The following table gives the defect formation energy, maximum gap near the Fermi level and outward shift of the neighbours of 13 point defects in crystals that contain aluminium, as calculated with PBEsol in VASP.

| crystal | crystal structure | defect | defect formation energy (eV) | max. gap near the Fermi level (eV) | mean outward shift of neighbours (Å) |
|---|---|---|---|---|---|
| Al3In2P5 | R3m | Al vacancy (site 1 of 3), cell of 29 atoms | 3.6 | 0.42 | −0.64 |
| AlIn4P5 | Cm | In vacancy (site 1 of 4), cell of 29 atoms | 4.4 | 0.91 | −0.24 |
| Al4AsP3 | R3m | P vacancy (site 2 of 6), cell of 47 atoms | 4.0 | 0.52 | −0.23 |
| Al3In3As2P4 | Cm | Al-on-In antisite (next to 4 P), cell of 36 atoms | −0.7 | 1.38 | −0.14 |
| GaAlN2 | P3m1 | N vacancy (next to 1 Al and 3 Ga), cell of 35 atoms | 4.3 | 2.45 | −0.06 |
| LaYAl2O6 | R32 | O vacancy (6-fold site), cell of 39 atoms | 6.3 | 2.36 | −0.01 |
| GaAl3N4 | P3m1 | Ga-on-Al antisite (site 1 of 3), cell of 32 atoms | 1.8 | 3.24 | 0.04 |
| Al4GaN5 | R3m | Ga-on-Al antisite (site 2 of 4), cell of 40 atoms | 1.8 | 2.82 | 0.04 |
| Al3InAs3P | Amm2 | P-on-Al antisite (next to 4 As), cell of 32 atoms | 2.5 | 0.30 | 0.05 |
| Al3SbAsP | P3m1 | As-on-P antisite, cell of 24 atoms | 0.1 | 0.35 | 0.06 |
| AlGaCu2Se4 | I-4 | Se vacancy, cell of 31 atoms | 2.8 | 0.75 | 0.08 |
| AlGa2AsP2 | Imm2 | As-on-Ga antisite (next to 4 P), cell of 30 atoms | 2.3 | 0.55 | 0.14 |
| AlIn3O6 | R3 | In vacancy (site 1 of 3), cell of 39 atoms | 8.4 | 1.74 | 0.16 |

For these crystals, the defect formation energy was not a useful guide to the outward shift of the neighbours, as the two showed no clear relation. Averaged over the 5 crystals that contain arsenic, the defect formation energy was 1.6 eV, compared with 4.2 eV for the remaining crystals. Only neutral defects were considered, and the pure elements served as the reservoir for exchanged atoms.